Table of density of states near the Fermi level and work function for films with (010) faces

PBE calculations in GPAW gave the density of states near the Fermi level and work function listed here for 19 films with (010) faces.

\begin{tabular}{lrrrr}
\hline
crystal & crystal structure & film & DOS within 0.2 eV of the Fermi level (states/eV per atom) & work function (eV) \\
\hline
Hg(010) & – & 11 Å, Hg at the surface & 0.201 & 4.135 \\
Ni2PdGe3(010) & – & 10 Å, Pd at the surface & 0.341 & 4.643 \\
PtSi(010) & – & 7 Å, Pt at the surface & 0.381 & 4.869 \\
AuPdSn2(010) & – & 8 Å, Au at the surface & 0.411 & 4.469 \\
PtIrSi2(010) & P2\_1/m & 5.4 Å & 0.431 & 4.814 \\
NiPdGe2(010) & P2\_1/m & 5.3 Å & 0.442 & 4.400 \\
CoCuSi2(010) & – & 12 Å, Cu at the surface & 0.504 & 3.988 \\
Cu2Pt(010) & Immm & 9.2 Å & 0.555 & 4.904 \\
CuSe2(010) & Pnnm & 15.6 Å & 0.560 & 5.056 \\
NbMoAs2(010) & P2\_1/m & 6.9 Å & 0.666 & 4.280 \\
ZrHfN(010) & Cmmm & 11.5 Å & 0.702 & 3.322 \\
MoAsP(010) & Cmc2\_1 & 5.8 Å & 0.788 & 4.780 \\
NbW(010) & Cmmm & 11.4 Å & 0.857 & 4.585 \\
TaNb2W2Mo(010) & – & 9 Å, Ta at the surface & 0.858 & 4.679 \\
Ba4Al2BiSb(010) & – & 10 Å, Bi at the surface & 0.907 & 2.876 \\
FeCo(010) & P2\_1/m & 12.0 Å & 0.909 & 4.810 \\
W5Mo(010) & Cmmm & 6.8 Å & 0.945 & 4.831 \\
VPt2(010) & Immm & 9.6 Å & 1.208 & 4.758 \\
ZrTiNi2(010) & – & 10 Å, Ti at the surface & 1.233 & 3.983 \\
\hline
\end{tabular}

At the top of the range in density of states near the Fermi level stood ZrTiNi2(010) with 1.233 states/eV per atom, and at the bottom Hg(010) with 0.201 states/eV per atom. Across these crystals, the work function showed no clear dependence on the density of states near the Fermi level. A similar density of states near the Fermi level (0.907 states/eV per atom for Ba4Al2BiSb(010), 0.909 states/eV per atom for FeCo(010)) did not mean a similar work function, which came out as 2.876 eV and 4.810 eV.